# A table of crystals of space group P3m1 with their minimum optical phonon frequency, maximum zone-centre phonon frequency without LO shift and volume per atom

Calculations with PBE+D3(BJ) in GPAW 26.7.0 supply the minimum optical phonon frequency, maximum zone-centre phonon frequency without LO shift and volume per atom of 9 crystals of space group P3m1, and these values make up the table below.

| crystal | min. optical phonon at Γ (cm⁻¹) | max. phonon at Γ, no LO shift (cm⁻¹) | volume per atom (Å³) |
|---|---|---|---|
| ZnBeTeSe | 57.9 | 519.1 | 22.1 |
| CuAsPCl | 46.9 | 360.6 | 18.3 |
| Mo2TeSe3 | 30.9 | 343.6 | 20.7 |
| WMoSe2S2 | 30.8 | 437.7 | 18.5 |
| Zr2Se3S | 30.1 | 311.2 | 23.6 |
| WMoTe2Se2 | 29.6 | 321.6 | 21.8 |
| GaInS2 | 23.2 | 331.1 | 23.7 |
| TiSnSe4 | 22.2 | 271.3 | 23.4 |
| Ga3InSe2S2 | 20.3 | 329.6 | 24.3 |

A general tendency may be observed here: the larger the volume per atom, the lower, as a rule, the minimum optical phonon frequency. Consider, as a counterexample, ZnBeTeSe and WMoSe2S2. The volume per atom is 22.1 Å³ for ZnBeTeSe and 18.5 Å³ for WMoSe2S2, whereas the minimum optical phonon frequency is 57.9 cm⁻¹ and 30.8 cm⁻¹, so the minimum optical phonon frequency of ZnBeTeSe is higher despite its larger volume per atom. The 3 crystals that contain molybdenum have a mean volume per atom of 20.3 Å³, the others one of 22.6 Å³. It should be borne in mind that calculations of this kind do not show whether all of these crystals can be made. Some of them exist only on paper.